Using VASP with SCAN, the density and volume per atom were calculated for 9 crystals that contain tantalum, and the results are gathered in the table. Unlike the other columns, the mean atomic mass comes from the formula alone rather than from the calculations.

| crystal | structure | density (g/cm³) | volume per atom (Å³) | mean atomic mass (u) |
|---|---|---|---|---|
| LiTaO3 | R3c | 7.5 | 10.5 | 47.18 |
| TaCo3 | Cu3Au type | 12.9 | 11.5 | 89.44 |
| TaCo2Si2 | I4/mmm | 9.6 | 12.3 | 71.00 |
| TaCo2Ru | P4/mmm | 13.3 | 12.5 | 99.97 |
| Mg2ScTaO6 | Pmm2 | 4.6 | 13.5 | 37.05 |
| TaP2 | P6/mmm | 9.3 | 14.5 | 80.97 |
| TiTaRu2 | P4/mmm | 12.1 | 14.8 | 107.74 |
| TiTa | P4/mmm | 10.9 | 17.4 | 114.41 |
| Ta4Ge3C | P-43m | 9.5 | 20.7 | 119.21 |

Looking down the table, the crystals with a higher mean atomic mass mostly show a larger volume per atom as well. TaCo3 does not fit this tendency: its mean atomic mass is higher than that of Mg2ScTaO6 (89.44 u against 37.05 u), yet its volume per atom is smaller (11.5 Å³ against 13.5 Å³). Of all entries, Ta4Ge3C shows the largest volume per atom, 20.7 Å³, and LiTaO3 the smallest, 10.5 Å³. Of the crystals in the table, 3 contain cobalt. Their mean volume per atom is 12.1 Å³, against 15.2 Å³ for the others.